A table of mean nearest-neighbour distance and density for crystals that contain silicon

The following table gives 15 crystals that contain silicon together with their mean nearest-neighbour distance and density, as obtained from PBE calculations run in VASP 6.6.1. The mean atomic mass was not obtained from the calculations but simply worked out from each formula.

```
crystal,structure,mean atomic mass (u),mean nearest-neighbour distance (Å),density (g/cm³)
Au6Si2B,P-62m,139,2.50,13.371
HfMoSi,Pnma,101,2.59,10.074
Ga3Pd4Si,R3,83,2.51,9.149
Si2Ge5Sn,R3m,67,2.48,4.588
Mg3In3SiGe,Pm,65,2.80,4.584
ZrHfTi2Si4Ge4,C2,64,2.65,6.531
SiSe2,Fdd2,62,2.31,3.255
LaMn2Si2,I4/mmm,61,2.54,5.924
Si2Sn,Imma,58,2.45,3.906
Si11Sn5,Pm,56,2.45,3.793
FePdSi2,P2_1,55,2.37,7.239
Co2NiPtSi8,R3m,50,2.31,5.980
CoNiRuSi6,Imm2,43,2.34,5.205
SiGeSnO6,Cc,35,1.73,4.421
LiAgSi2B2,P-3m1,32,2.25,3.914
```

The mean atomic mass follows the mean nearest-neighbour distance fairly well here. In most pairs of crystals, the one with the larger mean nearest-neighbour distance also has the higher mean atomic mass. One exception is worth pointing out: Mg3In3SiGe has a larger mean nearest-neighbour distance than Au6Si2B (2.80 Å against 2.50 Å), but its mean atomic mass is lower, 65 u compared with 139 u. Compare Au6Si2B and Ga3Pd4Si. Their mean nearest-neighbour distance is very similar, 2.50 Å against 2.51 Å, while the mean atomic mass is 139 u for Au6Si2B and 83 u for Ga3Pd4Si.